For 13 lithium-doped crystals, the distance to the site's neighbours and change in volume per atom were computed with PET-OMat-S. The program used was UPET. The table summarises the results.

| crystal | crystal structure | defect | mean distance to neighbours (Å) | change in volume (%) |
|---|---|---|---|---|
| In2Au | antifluorite | Li-doped, cell of 24 atoms | 2.8306 | 1.31 |
| ZnCdSeS | P3m1 | Li-doped, cell of 36 atoms | 2.5804 | 0.47 |
| Al2NiO4 | spinel | Li-doped, cell of 28 atoms | 1.9642 | -0.85 |
| PtS | P4_2/mmc | Li-doped, cell of 32 atoms | 2.3996 | 0.30 |
| BaYCu2O5 | P4/mmm | Li-doped, cell of 36 atoms | 2.0532 | -0.27 |
| ZnNi2O4 | I4_1/a | Li-doped, cell of 28 atoms | 1.9853 | -1.46 |
| ZnAl4Cu | I422 | Li-doped, cell of 24 atoms | 2.6336 | 0.85 |
| Na2MoO4 | spinel | Li-doped, cell of 28 atoms | 2.3120 | -2.55 |
| Mg4ZnO5 | I4/m | Li-doped, cell of 40 atoms | 2.1771 | -0.01 |
| Cr2CuS4 | spinel | Li-doped, cell of 28 atoms | 2.3331 | 1.22 |
| Zn3N2 | Ia-3 | Li-doped, cell of 40 atoms | 2.1585 | -0.70 |
| Mg3ZnO4 | Cmmm | Li-doped, cell of 32 atoms | 2.1806 | -0.23 |
| SiC | Amm2 | Li-doped, +3% biaxial strain in the (001) plane, cell of 32 atoms | 2.4294 | 1.64 |

Of the crystals in the table, Li-doped SiC has the largest change in volume per atom, 1.64 %, and Li-doped Na2MoO4 has the smallest, -2.55 %. When we compare change in volume per atom and distance to the site's neighbours, we find that the two tend to rise together: a larger change in volume per atom mostly goes with a larger distance to the site's neighbours. The tendency does not hold for every pair. Compare Li-doped BaYCu2O5 and Li-doped Na2MoO4: Li-doped BaYCu2O5 has the larger change in volume per atom (-0.27 % against -2.55 %), while its distance to the site's neighbours is smaller (2.0532 Å against 2.3120 Å). One more exception can be observed. Here Li-doped Cr2CuS4 shows a larger change in volume per atom than Li-doped ZnCdSeS, with 1.22 % against 0.47 %, while the distance to the site's neighbours of Li-doped Cr2CuS4 (2.3331 Å) is smaller than that of Li-doped ZnCdSeS (2.5804 Å).